The table lists minimum direct gap and ionisation energy for 7 films that contain tellurium. We compute all values with rSCAN in GPAW. Before these calculations, another method, PBE, relaxes the crystal structures.

<table>
<tr><th>crystal</th><th>crystal structure</th><th>film</th><th>minimum direct gap (eV)</th><th>ionisation energy (eV)</th></tr>
<tr><td>BeTe(10-10)</td><td>wurtzite</td><td>13.8 Å</td><td>2.668</td><td>5.48</td></tr>
<tr><td>ZnCd3Te2Se2(010)</td><td>Cm</td><td>4.4 Å</td><td>2.321</td><td>5.89</td></tr>
<tr><td>ZnTe(110)</td><td>zinc blende</td><td>13.1 Å</td><td>2.000</td><td>5.52</td></tr>
<tr><td>Cd2TeS(11-20)</td><td>R3m</td><td>8.9 Å</td><td>1.705</td><td>5.88</td></tr>
<tr><td>GaCuTe2(11-20)</td><td>R-3m</td><td>4.0 Å</td><td>1.704</td><td>5.42</td></tr>
<tr><td>Ge2TeS(010)</td><td>Cm</td><td>4.0 Å</td><td>1.448</td><td>5.27</td></tr>
<tr><td>Te5Se(100)</td><td>P2</td><td>11.6 Å</td><td>0.621</td><td>5.27</td></tr>
</table>

The table shows the ionisation energy mostly following the minimum direct gap: larger minimum direct gap, higher ionisation energy. BeTe(10-10) and Cd2TeS(11-20) do not fit the tendency. With the larger minimum direct gap (2.668 eV against 1.705 eV), BeTe(10-10) still has the lower ionisation energy (5.48 eV against 5.88 eV). The minimum direct gap is largest for BeTe(10-10) (2.668 eV) and smallest for Te5Se(100) (0.621 eV).